## Refractive index and band gap computed for a set of crystals that contain arsenic

This table collects calculated refractive index and band gap for 6 crystals that contain arsenic, obtained with AK13 in VASP 6.6.1. All crystal structures had previously been relaxed using r2SCAN.

<table>
<tr><th>crystal</th><th>long-wavelength refractive index</th><th>band gap (eV)</th></tr>
<tr><td>NbRuAs (half-Heusler)</td><td>4.604</td><td>0.51</td></tr>
<tr><td>BaAs (P-6m2)</td><td>2.587</td><td>1.16</td></tr>
<tr><td>ScAsO4 (Cmmm)</td><td>2.069</td><td>1.86</td></tr>
<tr><td>MgSnAsP (I2_12_12_1)</td><td>2.716</td><td>1.99</td></tr>
<tr><td>MgSiAsP (I2_12_12_1)</td><td>2.635</td><td>2.48</td></tr>
<tr><td>AlAs (zinc blende)</td><td>2.712</td><td>2.77</td></tr>
</table>

No clear trend links the band gap to the refractive index here. The values of refractive index span from 4.604 for NbRuAs down to 2.069 for ScAsO4.